# A computational survey of density, density of states near the Fermi level and mean nearest-neighbour distance in crystals that contain copper

For 14 crystals that contain copper, the density, density of states near the Fermi level and mean nearest-neighbour distance were determined by calculation. The method was PBE and the code was GPAW.

| crystal | structure | density (g/cm³) | DOS within 0.2 eV of the Fermi level (states/eV per atom) | mean nearest-neighbour distance (Å) |
|---|---|---|---|---|
| K2FeCuH6 | P4/mmm | 2.97 | 0.454 | 1.885 |
| FeCu2SnSe4 | I-42m | 5.42 | 0.402 | 2.455 |
| CaCu2PbSe4 | P4/mmm | 5.96 | 0.324 | 2.640 |
| Al3CuPt | P-3m1 | 7.11 | 0.177 | 2.493 |
| Zn2Cu | cubic Laves | 7.63 | 0.220 | 2.605 |
| In3CuAg2Sn2 | Pm | 7.68 | 0.377 | 2.754 |
| CuAgSn2 | P-3m1 | 7.86 | 0.360 | 2.724 |
| Al2Cu3Ag3 | Pmm2 | 7.87 | 0.322 | 2.684 |
| Fe2CoCu | P2/m | 8.33 | 0.848 | 2.533 |
| NiCu2Sn | Heusler | 8.99 | 0.448 | 2.633 |
| Cu6PdSn | P4/mmm | 9.13 | 0.334 | 2.643 |
| CoCuAgSn | F-43m | 9.35 | 0.719 | 2.721 |
| CuAu3Sn4 | P2/m | 10.31 | 0.353 | 2.779 |
| CuAgPtSn | F-43m | 11.98 | 0.352 | 2.795 |

In broad terms, the density tends to be higher where the mean nearest-neighbour distance is larger. Comparing In3CuAg2Sn2 with NiCu2Sn illustrates a departure from the trend. With a mean nearest-neighbour distance of 2.754 Å against 2.633 Å, In3CuAg2Sn2 might be expected to follow the pattern, yet its density of 7.68 g/cm³ is lower than the 8.99 g/cm³ found for NiCu2Sn. Values of the mean nearest-neighbour distance range from 1.885 Å for K2FeCuH6 to 2.795 Å for CuAgPtSn.